Crystals of space group Pm that contain bromine: volume per atom and lattice parameter b

The values below are calculated, not measured. They give the volume per atom and lattice parameter b of 6 crystals of space group Pm that contain bromine, from PBEsol runs in Quantum ESPRESSO. The calculations do not give the mean atomic mass. We obtain it from the formula.

| crystal | volume per atom (Å³) | mean atomic mass (u) | b (Å) |
|---|---|---|---|
| Cs3RbPb4Br12 | 36.104 | 113.6 | 4.53 |
| CsRb3Pb4Br12 | 35.106 | 108.8 | 4.52 |
| LaBrCl2 | 27.200 | 72.4 | 4.36 |
| AlInPBr | 24.653 | 63.2 | 3.96 |
| LiCuBrCl | 20.930 | 46.5 | 3.91 |
| Ca4BrClF6 | 17.085 | 32.5 | 3.84 |

Sorted by lattice parameter b, the crystals stand in exactly the same order as sorted by mean atomic mass. There is no exception. The lattice parameter b is largest for Cs3RbPb4Br12 (4.53 Å) and smallest for Ca4BrClF6 (3.84 Å). Of the crystals here, 3 contain chlorine. For them the mean lattice parameter b is 4.04 Å, against 4.34 Å for the others.